PySCF was used to compute the ionisation energy and minimum direct gap of 7 sheets that contain sulfur with PBE. The table collects the results. The structures themselves were not relaxed here. That was done before, with LDA.

| crystal | ionisation energy (eV) | minimum direct gap (eV) |
|---|---|---|
| Pb2SeS | 4.25 | 1.38 |
| Ge2SeS | 4.20 | 1.05 |
| Cd2SeS | 4.90 | 0.62 |
| SnSeS | 6.30 | 1.15 |
| ZrSnS4 | 6.53 | 0.89 |
| HfSeS | 5.94 | 0.85 |
| HfSnS4 | 6.61 | 1.05 |

There is no obvious pattern between the minimum direct gap and the ionisation energy in these data.